### The minimum optical phonon frequency and Debye temperature of crystals with the spinel structure

The following data cover 12 crystals with the spinel structure. Their minimum optical phonon frequency and Debye temperature were calculated with PBEsol, using Quantum ESPRESSO 7.5. The mean atomic mass is not a calculated result but follows from the formula.

```
crystal,min. optical phonon at Γ (cm⁻¹),mean atomic mass (u),elastic Debye temperature (K)
Rb2MoO4,30.6,47,266
Ga2CdS4,71.5,54,301
Mg2SiSe4,63.2,56,313
Li2MoO4,123.2,25,472
Sc2CdO4,123.4,38,484
CdAl2O4,136.5,33,555
Hf2SiN4,26.6,63,586
MgGa2O4,132.5,33,589
Sc2ZnO4,110.2,31,608
ZnAl2O4,187.9,26,743
MgAl2O4,253.3,20,824
Ge2SiN4,143.6,33,908
```

The values of Debye temperature span the interval between Rb2MoO4, with 266 K, and Ge2SiN4, with 908 K. On the whole, a higher Debye temperature goes with a higher minimum optical phonon frequency. Hf2SiN4 is an exception: its Debye temperature is higher than that of Ga2CdS4 (586 K against 301 K), yet its minimum optical phonon frequency is lower (26.6 cm⁻¹ against 71.5 cm⁻¹). Hf2SiN4 and MgGa2O4 have nearly the same Debye temperature (586 K and 589 K) but clearly different minimum optical phonon frequencies (26.6 cm⁻¹ and 132.5 cm⁻¹). Taking the 3 crystals that contain aluminium separately gives a mean Debye temperature of 707 K, while the remaining crystals average 503 K.